**Crystals that contain indium: minimum direct gaps**

The minimum direct gaps listed here for 6 crystals that contain indium are calculated values. We obtained them with vdW-DF-C09 in SIESTA. Before these calculations, all structures had been relaxed with r2SCAN. The mean atomic mass is included for reference. It follows from the formula and involves no calculation of the crystal.

\begin{tabular}{lrrr}
\hline
crystal & structure & minimum direct gap (eV) & mean atomic mass (u) \\
\hline
Al2Ga3InAs6 & P3m1 & 0.34 & 69 \\
In4CdP4Se & R3m & 0.45 & 77 \\
Ga4In3P7 & R3m & 0.77 & 60 \\
Al5InN6 & P3m1 & 1.57 & 28 \\
Al3InN4 & Cm & 2.39 & 31 \\
LiInSi2O6 & C2/c & 3.85 & 27 \\
\hline
\end{tabular}

The minimum direct gap and the mean atomic mass mostly move in opposite directions: a larger minimum direct gap usually comes with a lower mean atomic mass. In4CdP4Se and Al2Ga3InAs6 go against this tendency. In4CdP4Se has the larger minimum direct gap of the two (0.45 eV against 0.34 eV), yet its mean atomic mass (77 u) is higher than that of Al2Ga3InAs6 (69 u).